Crystals of three elements: c-axis thermal expansion coefficient at 300 K, bulk modulus, band gap and transverse speed of sound

The table lists the c-axis thermal expansion coefficient at 300 K, bulk modulus, band gap and transverse speed of sound of 11 crystals of three elements, calculated with PBEsol in VASP.

| crystal | structure | c-axis thermal expansion coefficient at 300 K (×10⁻⁶/K) | bulk modulus (GPa) | band gap (eV) | transverse speed of sound (km/s) |
|---|---|---|---|---|---|
| KCdBi | P4/nmm | 31 | 22 | 0.0 | 1.331 |
| KCdSb | P4/nmm | 27 | 25 | 0.0 | 1.645 |
| KCdAs | P4/nmm | 23 | 30 | 0.2 | 1.925 |
| SrAuSb | P6_3/mmc | 21 | 55 | 0.0 | 1.940 |
| BaClF | P4/nmm | 14 | 48 | 5.2 | 2.095 |
| KCdP | P4/nmm | 21 | 33 | 0.6 | 2.203 |
| Ga2SbAs | P3m1 | 6 | 58 | 0.0 | 2.479 |
| ScCuS2 | P3m1 | 14 | 97 | 0.8 | 3.155 |
| TaNbC2 | P-3m1 | 11 | 302 | 0.0 | 3.973 |
| TaMoC2 | P-3m1 | 2 | 336 | 0.0 | 4.221 |
| MoSiGe | I4mm | 10 | 197 | 0.0 | 4.650 |

As a rule, a larger c-axis thermal expansion coefficient at 300 K goes with a lower bulk modulus, though not in every case. An exception: TaNbC2, with c-axis thermal expansion coefficient at 300 K 11 ×10⁻⁶/K, has a bulk modulus of 302 GPa, while Ga2SbAs, with c-axis thermal expansion coefficient at 300 K 6 ×10⁻⁶/K, has 58 GPa. So TaNbC2 has the larger c-axis thermal expansion coefficient at 300 K, but its bulk modulus is higher.